Point defects in crystals that contain oxygen and their substitution energy and maximum atomic spin moment

The table below gives the substitution energy and maximum atomic spin moment of 10 point defects in crystals that contain oxygen. All values come from PBE calculations carried out in CP2K 2026.2.

```
crystal    crystal structure                      defect  substitution energy (eV)  max. spin moment of an atom (μB)
ScFeBi2O6                 R3  Cd-doped, cell of 40 atoms                     1.612                              3.90
Zr2SiGeO8                I-4  Ta-doped, cell of 24 atoms                     3.213                              0.99
Ga2O3                   C2/m   N-doped, cell of 30 atoms                     4.018                              0.94
Al2O3                   R-3c   N-doped, cell of 40 atoms                     5.260                              0.86
Li2HfWO6                  R3  Pt-doped, cell of 40 atoms                     7.088                              0.79
SnSiO4                  Cmmm   P-doped, cell of 24 atoms                     4.807                              0.77
TiSnPb2O6               P4mm  Bi-doped, cell of 40 atoms                     1.982                              0.28
Li2NbBiO6                 R3  Ti-doped, cell of 40 atoms                     1.347                              0.19
Al2GaInO6                 R3  Cd-doped, cell of 40 atoms                     2.929                              0.14
ScAlIn2O6                 R3  Cd-doped, cell of 40 atoms                     6.997                              0.13
```

Pt-doped Li2HfWO6 shows the highest substitution energy in the table (7.088 eV), while Ti-doped Li2NbBiO6 shows the lowest (1.347 eV). Across the table, the substitution energy and the maximum atomic spin moment vary without a recognizable pattern.

Throughout, the defects are neutral, and the pure elements serve as the reference for the atoms that are exchanged.